Calculated values for point defects in crystals that contain bromine, maximum atomic spin moment and change in volume per atom

The following table gives calculated maximum atomic spin moment and change in volume per atom for 9 point defects in crystals that contain bromine. The calculations used r2SCAN+D3(BJ) and were carried out in VASP 6.6.1.

| crystal | crystal structure | defect | max. spin moment of an atom (μB) | change in volume (%) |
|---|---|---|---|---|
| BiSBr | Pnma | Cd-doped, cell of 24 atoms | 0.379 | -0.895 |
| H6C6Br3N | P2_1/m | S-doped, cell of 32 atoms | 0.379 | -0.761 |
| InBrO | Pmmn | 25% S | 0.543 | -1.518 |
| BiBr3 | C2/m | Sn-doped, cell of 32 atoms | 0.279 | -0.875 |
| BeBr2 | Ibam | 12.5% Se | 0.511 | -1.927 |
| BrF3 | Cmc2_1 | 12.5% Te | 0.486 | 2.789 |
| SbBr3 | R-3 | Sn-doped, cell of 32 atoms | 0.288 | -2.292 |
| Bi2BrClO2 | P4mm | Pb-doped, cell of 24 atoms | 0.211 | 0.526 |
| NbBr4 | C2/m | 12.5% Te | 0.417 | 3.243 |

The largest maximum atomic spin moment in the table belongs to InBrO with 25% S, and the smallest maximum atomic spin moment belongs to Pb-doped Bi2BrClO2. No clear trend links change in volume per atom to maximum atomic spin moment in this set of crystals.